The table below lists the electron affinity, ionisation energy and mean nearest-neighbour distance of 11 films that contain aluminium, all calculated with PBEsol in the unnamed code.

| crystal | crystal structure | film | electron affinity (eV) | ionisation energy (eV) | mean nearest-neighbour distance (Å) |
|---|---|---|---|---|---|
| Al2SbP(11-20) | R3m | 14.4 Å | 4.556 | 4.8 | 2.431 |
| AlGa4SbAs4(010) | Cm | 6.1 Å | 4.891 | 5.0 | 2.464 |
| AlIn4Sb2P3(010) | Cm | 8.5 Å | 3.958 | 5.0 | 2.520 |
| AlIn2SbP2(100) | Imm2 | 4.2 Å | 3.756 | 5.1 | 2.450 |
| AlGaIn2As3P(010) | Cm | 6.2 Å | 4.782 | 5.1 | 2.452 |
| Al3AsP2(010) | Imm2 | 5.9 Å | 5.236 | 5.4 | 2.360 |
| AlN(110) | zinc blende | 13.9 Å | 3.029 | 5.7 | 1.863 |
| Al2InAsP2(11-20) | P3m1 | 4.0 Å | 3.770 | 5.7 | 2.354 |
| AlP(110) | zinc blende | 3.9 Å | 3.844 | 6.1 | 2.292 |
| Al2S3(10-10) | R-3c | 3.5 Å | 3.423 | 6.3 | 2.281 |
| YAlO3(11-20) | R-3c | 10.5 Å | 2.454 | 6.6 | 1.932 |

The mean nearest-neighbour distance is largest for AlIn4Sb2P3(010) and smallest for AlN(110), with values of 2.520 Å and 1.863 Å respectively. There is a general tendency for the mean nearest-neighbour distance to decrease as the ionisation energy increases, with some departures from it. AlGaIn2As3P(010) and Al2SbP(11-20) run counter to this tendency. AlGaIn2As3P(010) has the higher ionisation energy of the two, 5.1 eV against 4.8 eV, but a larger mean nearest-neighbour distance, 2.452 Å against 2.431 Å.